Below, 7 crystals of the ReO3 type are listed together with their maximum zone-centre phonon frequency without LO shift and lattice parameter a, which were obtained from MACE-MPA-0 calculations in MACE 0.3.16.

| crystal | max. phonon at Γ, no LO shift (cm⁻¹) | a (Å) |
|---|---|---|
| Li3N | 662.7 | 3.8784 |
| Na3N | 372.9 | 4.7562 |
| Ag3P | 334.5 | 4.8118 |
| ReO3 | 696.8 | 3.7906 |
| Cu3N | 588.0 | 3.8159 |
| Au3N | 273.3 | 4.3213 |
| WO3 | 575.7 | 3.8613 |

A tendency is seen for the maximum zone-centre phonon frequency without LO shift to fall as the lattice parameter a rises: a larger lattice parameter a mostly goes with a lower maximum zone-centre phonon frequency without LO shift. One exception is given by Li3N, whose lattice parameter a (3.8784 Å) is larger than that of Cu3N (3.8159 Å) while its maximum zone-centre phonon frequency without LO shift (662.7 cm⁻¹) is higher than that of Cu3N (588.0 cm⁻¹). The smallest lattice parameter a was calculated for ReO3 and the largest for Ag3P, with values of 3.7906 Å and 4.8118 Å respectively.